The Young's modulus and Debye temperature of 7 crystals that contain platinum in this table come from optB88-vdW calculations in SIESTA. The mean atomic mass follows directly from the composition and was not calculated.

```
crystal    structure  Young's modulus (GPa)  mean atomic mass (u)  elastic Debye temperature (K)
TiPt3     Cu3Au type                 278.42                 158.3                          334.6
Pt3Sn     Cu3Au type                 159.54                 176.0                          240.4
ZnAgPt2         Pmmm                 102.77                 140.9                          211.7
Pt3Pb     Cu3Au type                 126.07                 198.1                          202.5
PtSi          P4/nmm                 178.40                 111.6                          317.4
NaPt2    cubic Laves                 179.52                 137.7                          298.8
CoPt3     Cu3Au type                 217.63                 161.0                          288.6
```

The Debye temperature and the Young's modulus tend to rise together: a higher Debye temperature mostly comes with a higher Young's modulus. The trend fails for PtSi against CoPt3. Debye temperature: 317.4 K and 288.6 K. Young's modulus: 178.40 GPa and 217.63 GPa. So PtSi has the higher Debye temperature, yet its Young's modulus is lower. Debye temperature ranges from 202.5 K for Pt3Pb to 334.6 K for TiPt3.